**Computed band gaps, crystals of space group R3m**

For 13 crystals of space group R3m I calculated the band gaps with PBE+D3, using SIESTA 5.4.2. The results are in the table. Structure relaxation was done earlier, with PBEsol. Unlike the other columns, the mean atomic mass follows directly from the formula.

| crystal | mean atomic mass (u) | band gap (eV) |
|---|---|---|
| Zn8Hg2Te4SeS5 | 83.7 | 0.00 |
| Al4GaSb3P2 | 60.5 | 0.33 |
| Mg5SeS4 | 32.9 | 2.84 |
| In4AsP3 | 78.4 | 0.44 |
| AlInCdO4 | 45.5 | 1.04 |
| Zn5Se2S3 | 58.1 | 1.87 |
| AlBN2 | 16.5 | 3.15 |
| SiC | 20.0 | 1.98 |
| Zn4HgTe2Se3 | 95.4 | 0.00 |
| ZnCd3Se2S2 | 78.1 | 0.83 |
| GaBSbAs | 69.3 | 0.78 |
| MgZn4S5 | 44.6 | 2.58 |
| Ga3In2N5 | 50.9 | 0.32 |

Averaged over the 3 crystals that contain gallium, the band gap is 0.48 eV. For the rest it is 1.47 eV. On the whole, the mean atomic mass is lower where the band gap is larger. ZnCd3Se2S2 and Ga3In2N5 go against this. ZnCd3Se2S2 has the larger band gap of the two, 0.83 eV compared with 0.32 eV, but its mean atomic mass, 78.1 u, is higher than the 50.9 u of Ga3In2N5.